Project table of crystals that contain yttrium with band gaps

Below are calculated band gaps for 17 crystals that contain yttrium. The method throughout is PBEsol, and the code is VASP. Before these calculations, all structures had been relaxed with PBE. No calculation is needed for the mean atomic mass: it follows from the chemical formula.

```
crystal,structure,band gap (eV),mean atomic mass (u)
YAlO3,R-3c,5.013,32.78
YClO,P4/nmm,4.997,46.79
Y2HfO5,Cmcm,4.169,54.54
YScAl2O6,P-3m1,3.683,28.38
Y2ZrCdO6,P2_1/c,1.913,47.74
YNbO4,P-4m2,1.662,40.97
YSc4GaN6,C2,0.428,35.21
Y2AlN3,P-3m1,0.419,41.14
Y2In3BN6,Cm,0.350,51.43
YSc2AlN4,C2/m,0.294,32.73
YGaIn2N4,Pmm2,0.000,55.54
YNbSi2,Pmc2_1,0.000,59.50
CeY,R-3m,0.000,114.51
YMgBiSb,P4/nmm,0.000,110.99
YMnSe3,P6_3/mmc,0.000,76.15
YCd4SbS2O2,P4/mmm,0.000,75.64
Y2InSn5,I4/mmm,0.000,110.77
```

For Y2HfO5 the mean atomic mass is 54.54 u and the band gap is 4.169 eV. For YGaIn2N4 the mean atomic mass is almost the same, 55.54 u, but the band gap is 0.000 eV. Where the mean atomic mass is higher, the band gap is usually smaller. An exception to watch for is Y2HfO5. Its mean atomic mass of 54.54 u is above the 32.73 u of YSc2AlN4, and still its band gap (4.169 eV) is larger than that of YSc2AlN4 (0.294 eV).